Calculations with PBEsol in VASP 6.6.1 gave the work function, band gap, surface energy and density of states near the Fermi level shown below for 8 films that contain indium.

| crystal | crystal structure | film | work function (eV) | band gap (eV) | surface energy (J/m²) | DOS within 0.2 eV of the Fermi level (states/eV per atom) |
|---|---|---|---|---|---|---|
| InP(001) | rock salt | 13.7 Å | 4.6 | 0.0 | 0.5 | 0.53 |
| Ga4In(100) | P4/nbm | 8.6 Å | 4.1 | 0.0 | 0.6 | 0.35 |
| InAgAu(110) | half-Heusler | 9.0 Å | 4.4 | 0.0 | 0.8 | 0.44 |
| In2NiCu2Au(11-20) | P3m1 | 8.8 Å | 4.5 | 0.0 | 1.0 | 0.41 |
| InCu2Au2Sn(100) | I4mm | 8.0 Å | 4.6 | 0.0 | 1.0 | 0.37 |
| InNi2Sb(010) | Pmn2_1 | 6.1 Å | 4.1 | 0.0 | 1.1 | 0.79 |
| ZrHfIn2(010) | P2_1/m | 10.2 Å | 3.9 | 0.0 | 1.5 | 0.78 |
| Ti2InNi2(100) | P4_2/mnm | 6.8 Å | 4.0 | 0.0 | 2.2 | 1.11 |

Ti2InNi2(100) has the highest surface energy in the table, 2.2 J/m², and InP(001) the lowest, 0.5 J/m². Sorting by surface energy shows a tendency: a higher surface energy is usually paired with a smaller work function.

In2NiCu2Au(11-20) departs from the tendency relative to Ga4In(100): a higher surface energy (1.0 J/m² against 0.6 J/m²) with a larger work function (4.5 eV against 4.1 eV). The 3 crystals that contain nickel have a mean surface energy of 1.4 J/m². The others average 0.9 J/m².